## Zinc vacancies and their density of states near the Fermi level and maximum shift of a host atom

Below, the table shows the density of states near the Fermi level and maximum shift of a host atom of 7 zinc vacancies, as we calculate them with PBEsol in GPAW 26.7.0.

\begin{tabular}{lrrrr}
\hline
crystal & crystal structure & defect & DOS within 0.4 eV of the Fermi level (states/eV per atom) & max. shift of a host atom (Å) \\
\hline
ScZn & CsCl type & Zn vacancy, cell of 31 atoms & 0.9 & 0.059 \\
ZnCu2PbS4 & I-4 & Zn vacancy, cell of 31 atoms & 0.4 & 0.125 \\
ZnAl2 & P-3m1 & Zn vacancy, cell of 23 atoms & 0.4 & 0.088 \\
LiZn & CsCl type & Zn vacancy, cell of 31 atoms & 0.3 & 0.196 \\
MgZn2 & cubic Laves & Zn vacancy, cell of 23 atoms & 0.3 & 0.076 \\
NaZn13 & Fm-3c & Zn vacancy (12-fold site), cell of 27 atoms & 0.2 & 0.093 \\
SrZn13 & Fm-3c & Zn vacancy (12-fold site), cell of 27 atoms & 0.2 & 0.082 \\
\hline
\end{tabular}

The Zn vacancy in LiZn has the largest maximum shift of a host atom in the table (0.196 Å), and the Zn vacancy in ScZn has the smallest maximum shift of a host atom (0.059 Å). In this table, the density of states near the Fermi level and the maximum shift of a host atom show no clear relation.